Band gap and surface energy for a set of films with (110) faces that contain magnesium

Calculations with PBEsol in Quantum ESPRESSO 7.5 were carried out for 14 films with (110) faces that contain magnesium, and the resulting band gap and surface energy are collected in the table.

| crystal | crystal structure | film | band gap (eV) | surface energy (J/m²) |
|---|---|---|---|---|
| BaMg2Tl(110) | Heusler | 8.1 Å | 0.000 | 0.53 |
| MgAu(110) | CsCl type | 4.6 Å | 0.000 | 0.97 |
| MgZrInRu(110) | P4mm | 11.6 Å | 0.000 | 1.51 |
| MgCuSn(110) | half-Heusler | 10.9 Å | 0.000 | 1.01 |
| MgSe(110) | zinc blende | 4.2 Å | 3.101 | 0.44 |
| Mg2Sn(110) | antifluorite | 4.8 Å | 0.546 | 0.62 |
| MgAg(110) | CsCl type | 11.6 Å | 0.000 | 0.98 |
| LaMg3(110) | Fm-3m | 5.3 Å | 0.000 | 0.84 |
| Ba2MgSO6(110) | Fm-3m | 5.5 Å | 1.445 | 1.04 |
| MgSiN2(110) | I-42d | 4.9 Å | 2.021 | 2.22 |
| MgHgS2(110) | P4/mmm | 10.7 Å | 0.000 | 0.34 |
| Mg2P2O7(110) | C2/m | 10.0 Å | 4.969 | 0.51 |
| Na2Mg2SbAs(110) | Pmma | 9.0 Å | 0.897 | 0.56 |
| MgS(110) | rock salt | 9.2 Å | 1.429 | 1.05 |

No consistent tendency linking band gap to surface energy can be made out from these data. Of all entries, MgSiN2(110) has the highest surface energy, at 2.22 J/m², while MgHgS2(110) has the lowest surface energy, at 0.34 J/m².